### Computed band gap and mean nearest-neighbour distance of crystals that contain aluminium

Here 7 crystals that contain aluminium are listed with band gap and mean nearest-neighbour distance. These values were calculated in CP2K 2026.2 with revPBE+D3(BJ). No calculation enters the mean atomic mass. It is fixed by the composition.

| crystal | structure | mean atomic mass (u) | band gap (eV) | mean nearest-neighbour distance (Å) |
|---|---|---|---|---|
| Ba3Ca3AlBiO2 | P-4m2 | 80.0 | 0.0 | 2.725 |
| AlInPBr | Pm | 63.2 | 1.0 | 2.517 |
| GaAl3As4 | P-43m | 56.3 | 1.3 | 2.435 |
| Al3As2P | Imm2 | 43.6 | 1.5 | 2.375 |
| Al2SeS | P-6m2 | 41.2 | 1.1 | 2.368 |
| AlP | rock salt | 29.0 | 0.0 | 2.476 |
| AlGaF6 | R-3 | 26.3 | 6.0 | 1.834 |

In most pairs of crystals, the one with the larger mean nearest-neighbour distance has the smaller band gap. Compare AlInPBr with AlP. The mean nearest-neighbour distance of AlInPBr is larger: 2.517 Å against 2.476 Å. The band gap of AlInPBr is larger: 1.0 eV against 0.0 eV.